**Exercise: defect formation energy and density of states near the Fermi level across molybdenum vacancies in crystals that contain carbon**

Using VASP with PBE, defect formation energy and density of states near the Fermi level were computed for 14 molybdenum vacancies in crystals that contain carbon, and these values make up the table below.

| crystal | crystal structure | defect | defect formation energy (eV) | DOS within 0.4 eV of the Fermi level (states/eV per atom) |
|---|---|---|---|---|
| MoSi2C3 | P3m1 | Mo vacancy (site 1 of 2), cell of 47 atoms | 3.4 | 0.29 |
| MoC | WC type | Mo vacancy, cell of 35 atoms | 5.4 | 0.32 |
| WMo3C4 | Pmm2 | Mo vacancy (site 1 of 2), cell of 31 atoms | 5.9 | 0.32 |
| HfMoCN | P3m1 | Mo vacancy, cell of 35 atoms | 3.2 | 0.33 |
| TiMoC2 | R-3m | Mo vacancy, cell of 27 atoms | 4.1 | 0.34 |
| NbMo2CN2 | P3m1 | Mo vacancy (next to 6 N), cell of 23 atoms | 1.7 | 0.36 |
| Mo3PC2 | R32 | Mo vacancy, cell of 23 atoms | 4.0 | 0.40 |
| NbAlMoC | P-6m2 | Mo vacancy, cell of 31 atoms | 2.0 | 0.41 |
| MoSiC2 | P6_3mc | Mo vacancy, cell of 31 atoms | 2.4 | 0.41 |
| NbMoCN | P3m1 | Mo vacancy, cell of 35 atoms | 2.8 | 0.41 |
| TaMoC2 | P-6m2 | Mo vacancy, cell of 35 atoms | 5.6 | 0.46 |
| HfMoC | Pnma | Mo vacancy, cell of 23 atoms | 3.7 | 0.58 |
| KAgMo2C2 | P-6m2 | Mo vacancy, cell of 23 atoms | 2.2 | 0.58 |
| TiMoC | P3m1 | Mo vacancy, cell of 26 atoms | 3.9 | 0.62 |

Within this table, defect formation energy and density of states near the Fermi level show no clear relation. All defects here are neutral. Their energies refer to atoms exchanged with the pure elements.